## Formation energy, density of states near the Fermi level and density of crystals of space group Pmma

The following table gives calculated formation energy, density of states near the Fermi level and density for 11 crystals of space group Pmma. The calculations used PBEsol and were carried out with GPAW.

```
crystal  formation energy (eV/atom)  DOS within 0.2 eV of the Fermi level (states/eV per atom)  density (g/cm³)
TiCu                         -0.085                                                        1.1            6.737
CoPt                         -0.062                                                        1.0           16.226
CoW                           0.013                                                        0.8           15.838
IrMo                         -0.345                                                        0.7           16.506
MnCrTe2                       0.023                                                        0.7            7.155
WMo3                         -0.004                                                        0.6           12.700
AlMoN2                       -0.672                                                        0.3            6.718
AlCu                         -0.196                                                        0.2            5.750
Si3Sn                         0.091                                                        0.2            3.672
SiSn                          0.142                                                        0.1            4.589
GeSn                          0.056                                                        0.1            5.561
```

Within the table, the density is highest for IrMo, at 16.506 g/cm³, and lowest for Si3Sn, at 3.672 g/cm³. Crystals with a higher density tend to have a higher density of states near the Fermi level as well, although the relation is not strict. One case that departs from this is IrMo, whose density of 16.506 g/cm³ exceeds the 6.737 g/cm³ of TiCu, while its density of states near the Fermi level of 0.7 states/eV per atom is lower than the 1.1 states/eV per atom of TiCu. TiCu and AlMoN2 have nearly the same density (6.737 g/cm³ and 6.718 g/cm³) but clearly different values of the density of states near the Fermi level (1.1 states/eV per atom and 0.3 states/eV per atom). The mean density is 4.607 g/cm³ for the 3 crystals that contain tin and 10.954 g/cm³ for the rest of the table.